For this table I ran VASP 6.6.1 with r2SCAN on 18 point defects in crystals that contain tantalum and took their outward shift of the neighbours, defect formation energy, maximum shift of a host atom and density of states near the Fermi level from the output.

| crystal | crystal structure | defect | mean outward shift of neighbours (Å) | defect formation energy (eV) | max. shift of a host atom (Å) | DOS within 0.4 eV of the Fermi level (states/eV per atom) |
|---|---|---|---|---|---|---|
| ZrHfTa2O8 | Pm | Ta vacancy (site 1 of 2), cell of 23 atoms | 0.171 | 2.3 | 0.3 | 0.30 |
| TaWO4 | Cmmm | W vacancy, cell of 23 atoms | 0.150 | 0.3 | 0.3 | 0.26 |
| TaNbN2 | P-3m1 | Ta vacancy, cell of 35 atoms | 0.088 | 2.5 | 0.2 | 0.32 |
| TiTaNbC3 | I4mm | Ti vacancy, cell of 29 atoms | 0.071 | 5.8 | 0.1 | 0.26 |
| Ta2NbC3 | P-6m2 | Nb vacancy, cell of 35 atoms | 0.062 | 4.1 | 0.1 | 0.30 |
| Ta2NbVC4 | Pmm2 | V vacancy, cell of 31 atoms | 0.052 | 3.8 | 0.2 | 0.35 |
| HfTaC2 | P4/mmm | Hf-on-Ta antisite, cell of 32 atoms | 0.029 | -1.0 | 0.0 | 0.20 |
| TiTaSi4 | F222 | Ti-on-Si antisite (10-fold site), cell of 36 atoms | 0.023 | 0.7 | 0.1 | 0.30 |
| Ta2W2Si5Ge3 | Pm | Ge-on-Si antisite (site 4 of 5), cell of 24 atoms | 0.022 | 0.5 | 0.0 | 0.24 |
| Ta4C3 | R3m | C vacancy (site 1 of 3), cell of 27 atoms | 0.020 | 2.2 | 0.1 | 0.37 |
| TaCo2Ru | P4/mmm | Co vacancy, cell of 31 atoms | -0.009 | 2.1 | 0.1 | 1.00 |
| TaNbC | P3m1 | Ta-on-Nb antisite, cell of 27 atoms | -0.009 | -0.1 | 0.0 | 0.28 |
| TaNbVC3 | P3m1 | Ta-on-Nb antisite, cell of 24 atoms | -0.012 | -0.1 | 0.1 | 0.38 |
| Ta2NbN3 | Amm2 | Ta-on-Nb antisite, cell of 30 atoms | -0.013 | 0.1 | 0.0 | 0.06 |
| Ta3NbC4 | P-6m2 | Ta-on-Nb antisite, cell of 32 atoms | -0.015 | 0.0 | 0.0 | 0.38 |
| Ti2TaNbRu4 | R-3m | Nb-on-Ru antisite (next to 1 Nb, 3 Ta and 4 Ti), cell of 32 atoms | -0.015 | 0.0 | 0.1 | 0.69 |
| Ta2WMoP4 | Cm | Mo-on-Ta antisite (site 1 of 2), cell of 24 atoms | -0.021 | 0.7 | 0.0 | 0.42 |
| Ta2W | P4/mmm | W vacancy, cell of 23 atoms | -0.028 | 3.2 | 0.0 | 0.93 |

The Ta vacancy in ZrHfTa2O8 comes out on top in outward shift of the neighbours at 0.171 Å, while the W vacancy in Ta2W sits at the bottom with -0.028 Å. Where the maximum shift of a host atom is larger, the outward shift of the neighbours is mostly larger as well.

The Nb-on-Ru antisite in Ti2TaNbRu4 and the Hf-on-Ta antisite in HfTaC2 don't fit the trend. Although the Nb-on-Ru antisite in Ti2TaNbRu4 has the larger maximum shift of a host atom (0.1 Å versus 0.0 Å), its outward shift of the neighbours is smaller: -0.015 Å against 0.029 Å. The Ta-on-Nb antisite in TaNbVC3 and the Ge-on-Si antisite in Ta2W2Si5Ge3 likewise do not fit. Although the maximum shift of a host atom of the Ta-on-Nb antisite in TaNbVC3 is larger (0.1 Å versus 0.0 Å), the Ta-on-Nb antisite in TaNbVC3 has an outward shift of the neighbours of -0.012 Å, which is smaller than the 0.022 Å I got for the Ge-on-Si antisite in Ta2W2Si5Ge3.